# Table of work function and density of states near the Fermi level for films with (0001) faces

The table lists work function and density of states near the Fermi level for 9 films with (0001) faces, calculated with LDA in GPAW. These calculations start from structures that had already been relaxed with PBE.

```
crystal,crystal structure,film,work function (eV),DOS within 0.2 eV of the Fermi level (states/eV per atom)
Li5Sn2(0001),R-3m,6.6 Å,2.74,0.44
Zr(0001),P6/mmm,14.7 Å,3.68,1.19
Hf3Sb(0001),P6_3/mmc,10.3 Å,4.30,0.76
Ti(0001),hcp,4.6 Å,4.42,2.05
NbGe2(0001),P6_222,6.8 Å,4.52,1.07
Cu2Ag(0001),–,"7 Å, Cu at the surface",4.59,0.35
Sn(0001),P6_3/mmc,"15.4 Å, H-capped",4.66,0.03
AgAu2(0001),–,"7 Å, Au at the surface",5.05,0.30
Au(0001),hcp,17.1 Å,5.35,0.27
```

The work function and the density of states near the Fermi level tend to move in opposite directions: a larger work function usually comes with a lower density of states near the Fermi level. Compare Ti(0001) with Li5Sn2(0001). With 4.42 eV, Ti(0001) has a larger work function than Li5Sn2(0001) (2.74 eV), and still its density of states near the Fermi level of 2.05 states/eV per atom is higher than that of Li5Sn2(0001), which is 0.44 states/eV per atom.